We look at 7 point defects in crystals that contain carbon in this table. The columns hold the maximum shift of a host atom and defect formation energy. Every value was calculated with the unnamed code using PBE.

| crystal | crystal structure | defect | max. shift of a host atom (Å) | defect formation energy (eV) |
|---|---|---|---|---|
| Hf8C5 | R-3m | H interstitial, cell of 27 atoms | 0.02 | -0.7 |
| HfTa2Nb2C5 | R3m | C vacancy (next to 3 Nb and 3 Ta), cell of 29 atoms | 0.13 | -0.1 |
| Ti2NbAlC2 | P3m1 | Nb-on-Ti antisite (site 4 of 4), cell of 48 atoms | 0.03 | 0.4 |
| Hf3TiC2N2 | P4mm | C-on-N antisite (next to 5 Hf and 1 Ti), cell of 32 atoms | 0.05 | 1.4 |
| Ti2HgC2 | P4mm | C interstitial, cell of 41 atoms | 0.48 | 1.9 |
| Si13C3 | Pm | Si interstitial, cell of 33 atoms | 0.40 | 2.9 |
| Zr3CN | R3c | Zr vacancy, cell of 29 atoms | 0.25 | 4.3 |

- There is a trend here. As the defect formation energy goes up, the maximum shift of a host atom tends to go up too. Expect some exceptions.
- The trend does not hold for every pair. Compare the Zr vacancy in Zr3CN with the C interstitial in Ti2HgC2. The defect formation energy of the Zr vacancy in Zr3CN is 4.3 eV, that of the C interstitial in Ti2HgC2 is 1.9 eV. But the maximum shift of a host atom of the Zr vacancy in Zr3CN is smaller, at 0.25 Å against 0.48 Å.
- Compare two groups. Group one: the 3 crystals that contain hafnium, with a mean maximum shift of a host atom of 0.07 Å. Group two: the rest, with 0.29 Å.

These are neutral defects. Their energies are given for atoms exchanged with the pure elements.